We calculated the mean nearest-neighbour distance and surface energy of 8 films with (100) faces with CHGNet 0.3.0 as implemented in the chgnet package, and the values are collected in the table.

| crystal | crystal structure | film | mean nearest-neighbour distance (Å) | surface energy (J/m²) |
|---|---|---|---|---|
| SrTiO3(100) | I4/mcm | 5.6 Å | 1.9776 | 0.7 |
| Li3PS4(100) | I-42m | 8.3 Å | 2.1616 | 0.2 |
| RuP2(100) | Pnnm | 7.7 Å | 2.2145 | 1.1 |
| MnP(100) | Pnma | 10.3 Å | 2.2729 | 1.2 |
| MnCoSi(100) | Pnma | 11.4 Å | 2.3026 | 1.3 |
| Pt2SiGe(100) | Pmn2_1 | 5.5 Å | 2.4497 | 0.7 |
| Zn4CdSe5(100) | I-4m2 | 6.1 Å | 2.4582 | 0.2 |
| Y3Ru(100) | Pnma | 10.8 Å | 2.7698 | 0.7 |

Of the crystals in the table, Y3Ru(100) had the largest mean nearest-neighbour distance (2.7698 Å) and SrTiO3(100) the smallest mean nearest-neighbour distance (1.9776 Å). No clear relation between the mean nearest-neighbour distance and the surface energy was found in this table.